### Table of heat capacity at 300 K, elastic constant C11 and minimum optical phonon frequency for crystals with the half-Heusler structure that contain arsenic

For this exercise we computed the heat capacity at 300 K, elastic constant C11 and minimum optical phonon frequency of 6 crystals with the half-Heusler structure that contain arsenic with PET-OMAD-S, using UPET, and collected the results in the following table.

| crystal | isobaric heat capacity at 300 K (J/(K·mol of atoms)) | C11 (GPa) | min. optical phonon at Γ (cm⁻¹) |
|---|---|---|---|
| LiMgAs | 23 | 93.9 | 243.66 |
| LiCdAs | 24 | 78.6 | 153.91 |
| CaAuAs | 25 | 88.3 | 94.96 |
| MgNiAs | 24 | 159.3 | 182.66 |
| ZrCoAs | 23 | 263.9 | 211.89 |
| LiZnAs | 23 | 103.3 | 182.96 |

As for the minimum optical phonon frequency, the two ends of the range are marked by LiMgAs with 243.66 cm⁻¹ and by CaAuAs with 94.96 cm⁻¹. On the whole, the minimum optical phonon frequency falls as the heat capacity at 300 K rises: where the heat capacity at 300 K is higher, the minimum optical phonon frequency is usually lower.